### Calculated mean nearest-neighbour distance and isotopically pure lattice thermal conductivity at 300 K of crystals of two elements

What follows is a table of 10 crystals of two elements together with their mean nearest-neighbour distance and isotopically pure lattice thermal conductivity at 300 K. The values are not measured but calculated, using PET-OMAD-S+D3(BJ) as implemented in UPET 0.3.1.

```
crystal	structure	mean nearest-neighbour distance (Å)	lattice thermal conductivity at 300 K, single isotopes (W/(m K))
SiC	zinc blende	1.8758	632.87
BeO	wurtzite	1.6357	396.84
FeS2	Pnnm	2.1737	78.50
AlAs	zinc blende	2.4358	66.56
MgS	rock salt	2.5560	26.75
SrS	rock salt	2.9476	13.16
NaCl	rock salt	2.7520	7.41
BaF2	fluorite	2.6490	7.16
CdF2	fluorite	2.3215	4.29
K2Se	antifluorite	3.2282	3.53
```

A tendency can be seen between the two properties, in that a larger mean nearest-neighbour distance usually comes with a lower isotopically pure lattice thermal conductivity at 300 K. The tendency does not hold everywhere. Compared with CdF2, SrS has the larger mean nearest-neighbour distance (2.9476 Å against 2.3215 Å) but an isotopically pure lattice thermal conductivity at 300 K that is higher, 13.16 W/(m K) against 4.29 W/(m K). Of the crystals listed, K2Se has the largest mean nearest-neighbour distance, 3.2282 Å, and BeO the smallest, at 1.6357 Å.